## Films that contain aluminium: ionisation energy, electron affinity and minimum direct gap

This log entry collects the ionisation energy, electron affinity and minimum direct gap of 6 films that contain aluminium, calculated at the LDA level in GPAW 26.7.0. Relaxation of the structures was done separately, with PBE, ahead of these runs.

| crystal | crystal structure | film | ionisation energy (eV) | electron affinity (eV) | minimum direct gap (eV) |
|---|---|---|---|---|---|
| AlAs(110) | zinc blende | 6.1 Å | 5.6 | 5.239 | 0.571 |
| AlGaInAs3(11-20) | P3m1 | 6.2 Å | 5.3 | 4.797 | 0.629 |
| AlGaPN(11-20) | P3m1 | 5.3 Å | 5.7 | 4.776 | 1.075 |
| AlP(11-20) | wurtzite | 11.7 Å | 5.8 | 3.964 | 1.851 |
| Al2O3(100) | C2/m | 11.6 Å | 7.3 | 3.010 | 4.380 |
| KAlF4(100) | I-4m2 | 14.6 Å | 9.2 | 3.342 | 5.893 |

Set side by side, minimum direct gap and ionisation energy mostly move in the same direction, a larger minimum direct gap going with a higher ionisation energy. Compared with AlAs(110), AlGaInAs3(11-20) has a larger minimum direct gap, 0.629 eV against 0.571 eV, and nevertheless a lower ionisation energy, 5.3 eV against 5.6 eV. The largest minimum direct gap in the table belongs to KAlF4(100) (5.893 eV), the smallest minimum direct gap to AlAs(110) (0.571 eV).